## Results for crystals that contain niobium: volume per atom, Debye temperature, longitudinal speed of sound and Poisson's ratio

The table lists the volume per atom, Debye temperature, longitudinal speed of sound and Poisson's ratio of 9 crystals that contain niobium, calculated with PET-OMat-S in UPET.

| crystal | structure | volume per atom (Å³) | elastic Debye temperature (K) | longitudinal speed of sound (km/s) | Poisson's ratio |
|---|---|---|---|---|---|
| NbV2Ga | Ama2 | 15.07 | 289 | 5.18 | 0.40 |
| ZrNbZn2 | Amm2 | 17.72 | 290 | 4.66 | 0.35 |
| TiNbMo2 | Imm2 | 16.50 | 321 | 5.49 | 0.38 |
| Ta5Nb3C2N2 | Pm | 13.88 | 395 | 5.45 | 0.31 |
| Nb2MnGe | Ama2 | 15.50 | 398 | 5.70 | 0.31 |
| NbNiSi | half-Heusler | 15.22 | 402 | 6.28 | 0.36 |
| TaNb2Ru9 | Cmmm | 14.82 | 421 | 5.84 | 0.30 |
| Ti3NbMn4 | C2/m | 13.57 | 425 | 6.09 | 0.33 |
| Ta3Nb3C2N4 | C2 | 11.85 | 561 | 6.84 | 0.27 |

The highest Poisson's ratio in the table belongs to NbV2Ga, at 0.40, and the lowest to Ta3Nb3C2N4, at 0.27. In most pairs, the crystal with the higher Poisson's ratio has the lower Debye temperature. Compare NbNiSi with Ta5Nb3C2N2: the Poisson's ratio is 0.36 against 0.31, while the Debye temperature is 402 K against 395 K, so NbNiSi has the higher Debye temperature despite the higher Poisson's ratio. Split by whether they contain tantalum, the crystals differ in mean Poisson's ratio: 0.29 for those 3, 0.35 for the others.